# Calculated Poisson's ratio and mean nearest-neighbour distance for crystals that contain nickel

For 11 crystals that contain nickel, the Poisson's ratio and mean nearest-neighbour distance were computed at the r2SCAN level with the unnamed plane-wave code. The values are given in the table.

<table>
<tr><th>crystal</th><th>Poisson's ratio</th><th>mean nearest-neighbour distance (Å)</th></tr>
<tr><td>NiAs2 (Pa-3)</td><td>0.253</td><td>2.390</td></tr>
<tr><td>NiGe (NiAs type)</td><td>0.338</td><td>2.414</td></tr>
<tr><td>Al3NiCu (P3m1)</td><td>0.215</td><td>2.426</td></tr>
<tr><td>ZrTi3Ni4Ge4 (P-43m)</td><td>0.254</td><td>2.444</td></tr>
<tr><td>NiCu (P4/mmm)</td><td>0.343</td><td>2.469</td></tr>
<tr><td>Nb2VNi (Ama2)</td><td>0.310</td><td>2.521</td></tr>
<tr><td>AlNi2AgTe4 (I-42m)</td><td>0.405</td><td>2.533</td></tr>
<tr><td>Al4NiPt2Ru (Pmmm)</td><td>0.344</td><td>2.561</td></tr>
<tr><td>NiAgRu2 (P4/mmm)</td><td>0.344</td><td>2.586</td></tr>
<tr><td>SrNiWAs2 (I-4m2)</td><td>0.361</td><td>2.619</td></tr>
<tr><td>Cd3Ni (Cu3Au type)</td><td>0.359</td><td>2.916</td></tr>
</table>

The mean nearest-neighbour distance tended to rise with the Poisson's ratio. The comparison of NiGe with ZrTi3Ni4Ge4 ran counter to this: a Poisson's ratio of 0.338 against 0.254 came with a mean nearest-neighbour distance of 2.414 Å against 2.444 Å, so the mean nearest-neighbour distance of NiGe was smaller. AlNi2AgTe4 and NiAgRu2 formed a further exception: the Poisson's ratio of AlNi2AgTe4 was higher (0.405 against 0.344), whereas its mean nearest-neighbour distance was smaller (2.533 Å against 2.586 Å). Of the crystals listed, AlNi2AgTe4 had the highest Poisson's ratio (0.405) and Al3NiCu the lowest (0.215). The calculations did not show that all of the crystals can be prepared. Some of them exist only on paper.